Crystals with the zinc-blende structure: elastic constant C11, elastic constant C12, density and Young's modulus

This table holds elastic constant C11, elastic constant C12, density and Young's modulus of 11 crystals with the zinc-blende structure. Each value is a PBEsol result from CP2K.

| crystal | C11 (GPa) | C12 (GPa) | density (g/cm³) | Young's modulus (GPa) |
|---|---|---|---|---|
| MnTe | 49.0 | 35.76 | 4.8 | 29 |
| AlAs | 104.0 | 51.00 | 3.6 | 98 |
| SnC | 195.4 | 82.02 | 6.5 | 210 |
| CdO | 112.5 | 100.38 | 6.5 | 44 |
| InN | 168.8 | 114.74 | 6.8 | 136 |
| ZnO | 169.1 | 132.43 | 5.7 | 104 |
| SiC | 389.5 | 132.72 | 3.2 | 440 |
| ScN | 178.6 | 134.56 | 3.4 | 121 |
| ZrC | 179.5 | 140.62 | 5.3 | 96 |
| AlN | 276.0 | 150.37 | 3.2 | 292 |
| TaC | 341.8 | 186.16 | 11.7 | 229 |

Across these crystals, Young's modulus does not follow density in any clear way.